We report the minimum optical phonon frequency, formation energy, volume per atom and maximum zone-centre phonon frequency without LO shift of 6 crystals of space group R3m that contain bromine, calculated at the PET-OMAD-S level with UPET.

| crystal | min. optical phonon at Γ (cm⁻¹) | formation energy (eV/atom) | volume per atom (Å³) | max. phonon at Γ, no LO shift (cm⁻¹) |
|---|---|---|---|---|
| Cs3LuBr3Cl3 | -50.7 | -1.92 | 41.739 | 248 |
| HgPbAsBr | 21.3 | -0.15 | 35.138 | 233 |
| ZnHgAsBr | 15.2 | -0.26 | 26.817 | 251 |
| Zn2AsBr | 38.6 | -0.34 | 24.900 | 273 |
| LiAlPBr | 52.9 | -0.23 | 23.497 | 530 |
| GaAuBrN | -61.2 | 0.17 | 17.209 | 662 |

Across these crystals, the formation energy gives little guide to the minimum optical phonon frequency. The mean minimum optical phonon frequency comes to 25.0 cm⁻¹ across the 3 crystals that contain arsenic, and to -19.7 cm⁻¹ across the others. In this set, the minimum optical phonon frequency spans -61.2 cm⁻¹ (GaAuBrN) to 52.9 cm⁻¹ (LiAlPBr). A negative value in the phonon table should be read as an imaginary frequency. It signals that the structure is unstable in this form.